The table lists the maximum zone-centre phonon frequency without LO shift, density and lattice parameter a of 13 crystals of the CsCl type that contain zinc, calculated with PET-OMat-S in UPET. The mean atomic mass was derived from the formula rather than computed.

| crystal | max. phonon at Γ, no LO shift (cm⁻¹) | density (g/cm³) | mean atomic mass (u) | a (Å) |
|---|---|---|---|---|
| ZnRh | 216.2 | 10.1 | 84.1 | 3.0226 |
| ZnAg | 143.9 | 8.9 | 86.6 | 3.1843 |
| MnZn | 225.1 | 7.3 | 60.2 | 3.0081 |
| ZnNi | 237.7 | 8.6 | 62.0 | 2.8860 |
| BaZn | 91.1 | 4.8 | 101.4 | 4.1247 |
| ZrZn | 172.3 | 7.0 | 78.3 | 3.3400 |
| ZnAu | 129.4 | 13.5 | 131.2 | 3.1856 |
| ZnCu | 195.1 | 8.3 | 64.5 | 2.9594 |
| HfZn | 158.7 | 11.3 | 121.9 | 3.3010 |
| YZn | 137.1 | 5.6 | 77.1 | 3.5790 |
| TiZn | 225.1 | 6.0 | 56.6 | 3.1460 |
| DyZn | 123.7 | 8.3 | 113.9 | 3.5659 |
| LiZn | 334.7 | 4.1 | 36.2 | 3.0861 |

Crystals with a higher maximum zone-centre phonon frequency without LO shift mostly had a lower mean atomic mass. A counterexample was ZnRh compared with YZn. Its maximum zone-centre phonon frequency without LO shift of 216.2 cm⁻¹ exceeded the 137.1 cm⁻¹ of YZn, but its mean atomic mass of 84.1 u was higher than the 77.1 u of YZn. The maximum zone-centre phonon frequency without LO shift ranged from 91.1 cm⁻¹ for BaZn to 334.7 cm⁻¹ for LiZn.